Values of distance to the site's neighbours and change in volume per atom in point defects in crystals that contain platinum

The distance to the site's neighbours and change in volume per atom in this table rest on calculations with PET-OMAD-S in UPET and cover 15 point defects in crystals that contain platinum.

| crystal | crystal structure | defect | mean distance to neighbours (Å) | change in volume (%) |
|---|---|---|---|---|
| SrPtAs | P6_3/mmc | 25% Ca | 3.1849 | -2.4 |
| NaLiPt4 | F-43m | Pb-doped, cell of 24 atoms | 3.1456 | 1.0 |
| LiMg2Pt | R-3m | 12.5% Pd, +2% biaxial strain in the (111) plane | 2.8219 | 0.1 |
| Pt7Sb | Fm-3m | 25% In | 2.8002 | -0.4 |
| In3Pt2Sn | R3m | 8.33% Ag | 2.7932 | -0.7 |
| PtMo3 | Pm-3n | Ag-doped, cell of 32 atoms | 2.7874 | 0.2 |
| AlInPt | I-4m2 | 25% Ag, +3.6% biaxial strain in the (001) plane | 2.7781 | 1.1 |
| Al7Pt3WMo | P312 | 11.1% Ga | 2.7748 | 0.3 |
| AgPt | WC type | 8.33% Ni | 2.7708 | -1.1 |
| PtSi | Pnma | 6.25% Sn | 2.7353 | 1.9 |
| PtRu | P4/mmm | 12.5% Pd, −1.6% biaxial strain in the (001) plane | 2.6998 | -0.1 |
| PdPtS2 | Pmm2 | Bi-doped, cell of 24 atoms | 2.6916 | 4.5 |
| Cu2Pt | Immm | 11.1% Ni | 2.5703 | -1.3 |
| ZrPtSi | Pnma | 25% Ir | 2.4526 | -0.5 |
| Pt2MoSi3 | Pmc2_1 | 25% Pd | 2.4469 | -0.4 |

In these crystals, the change in volume per atom does not follow the distance to the site's neighbours in any clear way. A similar distance to the site's neighbours does not mean a similar change in volume per atom: PtRu with 12.5% Pd has 2.6998 Å and -0.1 %, Bi-doped PdPtS2 has 2.6916 Å and 4.5 %.